For 10 films with (110) faces, the mean nearest-neighbour distance and surface energy were calculated in UPET at the PET-OMAD-S level and are listed below.

| crystal | crystal structure | film | mean nearest-neighbour distance (Å) | surface energy (J/m²) |
|---|---|---|---|---|
| CsI(110) | rock salt | 5.4 Å | 3.625 | 0.1 |
| PdPt(110) | I4_1/amd | 8.4 Å | 2.655 | 2.1 |
| InAs(110) | zinc blende | 6.5 Å | 2.630 | 0.5 |
| RhIr(110) | Pmmm | 6.7 Å | 2.629 | 2.4 |
| RuGe(110) | CsCl type | 12.7 Å | 2.539 | 1.3 |
| CuI(110) | zinc blende | 6.3 Å | 2.532 | 0.1 |
| CdSiP2(110) | I-42d | 10.0 Å | 2.295 | 0.8 |
| MgCdO2(110) | P4/mmm | 11.5 Å | 2.189 | 0.6 |
| BaMg2N2(110) | P2/m | 10.7 Å | 2.181 | -0.2 |
| HfTi3N4(110) | P4/mmm | 8.7 Å | 2.058 | 1.3 |

- At the top of the surface energy range sits RhIr(110) with 2.4 J/m². At the bottom is BaMg2N2(110) with -0.2 J/m².
- In this set, knowing the mean nearest-neighbour distance of a crystal says little about its surface energy.
- With a mean nearest-neighbour distance of 2.539 Å for RuGe(110) and 2.532 Å for CuI(110), the two are close in mean nearest-neighbour distance. Their surface energies, 1.3 J/m² and 0.1 J/m², are not.